**Crystals that contain oxygen: effective electron mass and band gap**

The table below lists the effective electron mass and band gap of 14 crystals that contain oxygen, calculated with PBE+D3 in Quantum ESPRESSO. The crystal structures had been relaxed with PBEsol before these calculations. We did not compute the mean atomic mass. It was obtained from the chemical formula.

| crystal | structure | electron mass (mₑ) | band gap (eV) | mean atomic mass (u) |
|---|---|---|---|---|
| Li5SbO5 | C2/m | 0.55 | 3.181 | 21.50 |
| Mg2SnO4 | spinel | 0.27 | 2.113 | 33.05 |
| AlInO3 | R3m | 0.27 | 2.264 | 37.96 |
| Al2GaInO6 | R3 | 0.30 | 3.258 | 33.45 |
| SrO2 | Cmcm | 1.09 | 2.612 | 39.87 |
| AlInO3 | R32 | 0.27 | 2.585 | 37.96 |
| Li5AsO | F-43m | 0.09 | 0.473 | 17.95 |
| KLaSn2O6 | I-42m | 0.33 | 1.746 | 51.14 |
| BaO2 | Cmcm | 0.90 | 2.554 | 56.44 |
| Si2CO6 | C222 | 0.55 | 6.064 | 18.24 |
| Li5SbO | F-43m | 0.13 | 0.823 | 24.64 |
| Li5PO | F-43m | 0.16 | 0.744 | 11.67 |
| Mg2SiO4 | spinel | 0.39 | 5.075 | 20.10 |
| BaSrO4 | Amm2 | 1.03 | 2.404 | 48.16 |

As a tendency, a larger effective electron mass went with a larger band gap in this table. An exception to this was found in BaSrO4 compared with Al2GaInO6: 1.03 mₑ against 0.30 mₑ for the effective electron mass, which is larger for BaSrO4, but 2.404 eV against 3.258 eV for the band gap, which is smaller for BaSrO4. Likewise, SrO2 had a larger effective electron mass than Si2CO6, 1.09 mₑ as opposed to 0.55 mₑ, while the band gap of SrO2 was smaller than that of Si2CO6, 2.612 eV as opposed to 6.064 eV. Along Li5PO 0.16 mₑ, Li5AsO 0.09 mₑ, Li5SbO 0.13 mₑ, with one element stepping down its group, the effective electron mass changed direction along the way.